This table gathers calculated maximum zone-centre phonon frequency without LO shift and density for 9 crystals that contain strontium. The calculations were done in UPET with PET-OMat-S.

| crystal | max. phonon at Γ, no LO shift (cm⁻¹) | density (g/cm³) |
|---|---|---|
| SrLaTlWO6 (F-43m) | 824 | 7.3 |
| Sr2TaGaO6 (Fm-3m) | 833 | 6.8 |
| Sr2FeTeO6 (I4/m) | 694 | 5.7 |
| Sr2Cu2SiGe (Pmm2) | 295 | 4.8 |
| SrAlGe (P-6m2) | 347 | 4.0 |
| SrAlCdSi2 (P3m1) | 300 | 3.8 |
| Ba3Sr3Ge2S2 (P-4m2) | 277 | 3.8 |
| Sr4NbSbS8 (C2/m) | 347 | 3.7 |
| SrCl2 (fluorite) | 171 | 3.0 |

The density and the maximum zone-centre phonon frequency without LO shift mostly rise together here. The tendency does not hold everywhere. Compare Sr2Cu2SiGe and Sr4NbSbS8: the density is 4.8 g/cm³ for Sr2Cu2SiGe and 3.7 g/cm³ for Sr4NbSbS8, while the maximum zone-centre phonon frequency without LO shift is 295 cm⁻¹ for Sr2Cu2SiGe and 347 cm⁻¹ for Sr4NbSbS8, so the maximum zone-centre phonon frequency without LO shift of Sr2Cu2SiGe is lower. The highest maximum zone-centre phonon frequency without LO shift belongs to Sr2TaGaO6 (833 cm⁻¹). The lowest maximum zone-centre phonon frequency without LO shift belongs to SrCl2 (171 cm⁻¹).